Calculations with PBEsol, run in VASP, provide the mean nearest-neighbour distance, density of states near the Fermi level and net spin moment per atom of the 6 crystals of space group Pm in the table below. We take the mean atomic mass from the chemical formula. No calculation is needed for it.

| crystal | mean nearest-neighbour distance (Å) | DOS within 0.2 eV of the Fermi level (states/eV per atom) | net moment per atom (μB) | mean atomic mass (u) |
|---|---|---|---|---|
| MgZn2CuO4 | 1.9544 | 0.437 | 0.1 | 35 |
| CrW3CN3 | 2.1116 | 0.519 | 0.1 | 82 |
| MnFe2PtB4 | 1.9729 | 0.572 | 0.4 | 51 |
| Co2Cu3Ag | 2.4987 | 0.814 | 0.5 | 69 |
| VMnBi2Br2 | 2.6259 | 0.666 | 1.1 | 114 |
| Co6NiRh | 2.4449 | 1.186 | 1.4 | 64 |

The smallest mean nearest-neighbour distance belongs to MgZn2CuO4 (1.9544 Å), the largest mean nearest-neighbour distance to VMnBi2Br2 (2.6259 Å). The mean nearest-neighbour distance and the mean atomic mass tend to rise together: a larger mean nearest-neighbour distance usually comes with a higher mean atomic mass. Co2Cu3Ag runs against this tendency: its mean nearest-neighbour distance is larger than that of CrW3CN3 (2.4987 Å against 2.1116 Å), yet its mean atomic mass is lower (69 u against 82 u).